This table covers 10 crystals that contain indium. Listed are volume per atom and minimum direct gap, calculated at the RPBE level with GPAW.

```
crystal,structure,volume per atom (Å³),minimum direct gap (eV)
ScInN2,R-3m,12.45,2.3
In2Ge2O7,Fd-3m,11.19,1.1
AlInAsP,P3m1,25.52,1.0
InP,zinc blende,27.09,0.4
Ga2InN3,Imm2,13.62,0.5
AlInCu2O4,P-3m1,12.59,1.2
In2CdSe4,I-42m,31.79,0.9
InB2N3,Cm,11.31,2.5
YInN2,P3m1,17.46,0.8
Al5InSb6,P3m1,31.88,0.6
```

At the top of the minimum direct gap range is InB2N3 with 2.5 eV. At the bottom is InP with 0.4 eV. In most pairs of crystals, the one with the larger minimum direct gap has the smaller volume per atom.

In2CdSe4 and Ga2InN3 do not fit this pattern. Minimum direct gap is larger for In2CdSe4 (0.9 eV against 0.5 eV), while its volume per atom is larger (31.79 Å³ against 13.62 Å³). The 4 entries that contain nitrogen have an average minimum direct gap of 1.5 eV, compared with 0.9 eV for all other entries.